## Crystals of space group P6_3mc that contain carbon, computed lattice parameter c and electron mean free path at 300 K

The table lists lattice parameter c and electron mean free path at 300 K for 9 crystals of space group P6_3mc that contain carbon. All values were calculated with r2SCAN in the unnamed code.

<table>
<tr><th>crystal</th><th>c (Å)</th><th>electron mean free path at 300 K (nm)</th></tr>
<tr><td>NbSiC2</td><td>10.977</td><td>2.9</td></tr>
<tr><td>TiAlWC</td><td>13.636</td><td>6.4</td></tr>
<tr><td>NbAlWC</td><td>13.722</td><td>7.2</td></tr>
<tr><td>TiAlMoC</td><td>13.583</td><td>6.4</td></tr>
<tr><td>ZrTaAlC</td><td>14.275</td><td>10.4</td></tr>
<tr><td>ZrAlWC</td><td>14.043</td><td>4.9</td></tr>
<tr><td>TaAlMoC</td><td>13.616</td><td>7.0</td></tr>
<tr><td>TiTaAlC</td><td>13.835</td><td>12.3</td></tr>
<tr><td>TaSiC2</td><td>10.968</td><td>4.2</td></tr>
</table>

Crystals with a longer electron mean free path at 300 K mostly have a larger lattice parameter c as well. TaAlMoC and ZrAlWC break the trend. The electron mean free path at 300 K is longer for TaAlMoC (7.0 nm) than for ZrAlWC (4.9 nm). The lattice parameter c is smaller for TaAlMoC (13.616 Å) than for ZrAlWC (14.043 Å).